**Computed density and band gap for a set of crystals of space group Cm**

The table lists 15 crystals of space group Cm with their density and band gap, calculated with SCAN in VASP.

\begin{tabular}{lrr}
\hline
crystal & density (g/cm³) & band gap (eV) \\
\hline
Hf3Nb3CrN7 & 10.4 & 0.00 \\
TaVCr3N5 & 8.7 & 0.00 \\
VBiSe4 & 6.3 & 0.00 \\
BiAsSe4 & 6.1 & 0.00 \\
Al3GaIn4N8 & 5.8 & 1.14 \\
AlGaInN3 & 5.7 & 1.68 \\
ScAlIn2O6 & 5.6 & 2.84 \\
Ge2Sn3 & 5.5 & 0.00 \\
AlInSe3 & 5.1 & 1.07 \\
Si2Ge3Sn3 & 4.9 & 0.00 \\
Al2InN3 & 4.9 & 2.10 \\
Si3Ge2Sn3 & 4.7 & 0.00 \\
Al3Ga2InPN5 & 4.7 & 0.00 \\
YSc3AlN5 & 4.6 & 0.80 \\
Si6GeSn5 & 4.2 & 0.15 \\
\hline
\end{tabular}

Sorting by the band gap gives no clear ordering of the density.